### Computed volume per atom and maximum zone-centre phonon frequency without LO shift for a set of crystals that contain aluminium

Calculations with revPBE in SIESTA 5.4.2 gave the volume per atom and maximum zone-centre phonon frequency without LO shift of 15 crystals that contain aluminium, which the table reports.

| crystal | volume per atom (Å³) | max. phonon at Γ, no LO shift (cm⁻¹) |
|---|---|---|
| AlAs (wurtzite) | 24.12 | 348.5 |
| LaMgAlAu (F-43m) | 23.69 | 223.9 |
| Y2AlSi2Sn (C2/m) | 21.58 | 295.4 |
| Al3P2N (P3m1) | 17.50 | 644.1 |
| LiAl (Fd-3m) | 16.37 | 382.5 |
| Al2PN (R3m) | 15.55 | 622.2 |
| Al2Ru (P-3m1) | 15.18 | 343.0 |
| Al2Cu (CdI2 type) | 14.92 | 343.8 |
| Al2Ni (P-3m1) | 13.99 | 357.6 |
| TiAlCoIr (Pmmm) | 13.80 | 361.0 |
| ScAlIn2O4 (P-3m1) | 13.79 | 600.8 |
| InAlN2 (P3m1) | 13.58 | 689.5 |
| Al2NiRh (P4/mmm) | 13.00 | 390.2 |
| GaAl3N4 (P-43m) | 11.06 | 683.6 |
| AlN (wurtzite) | 10.74 | 703.0 |

Ordering the crystals by maximum zone-centre phonon frequency without LO shift shows that the volume per atom is generally smaller where the maximum zone-centre phonon frequency without LO shift is higher. Al3P2N and Al2Ni depart from this tendency. The maximum zone-centre phonon frequency without LO shift of Al3P2N is higher (644.1 cm⁻¹ against 357.6 cm⁻¹), but its volume per atom is larger (17.50 Å³ against 13.99 Å³). The volume per atom is largest for AlAs, at 24.12 Å³, and smallest for AlN, at 10.74 Å³. The maximum zone-centre phonon frequency without LO shift of AlAs, 348.5 cm⁻¹, is close to that of Al2Cu, 343.8 cm⁻¹. Their volumes per atom differ clearly: 24.12 Å³ against 14.92 Å³.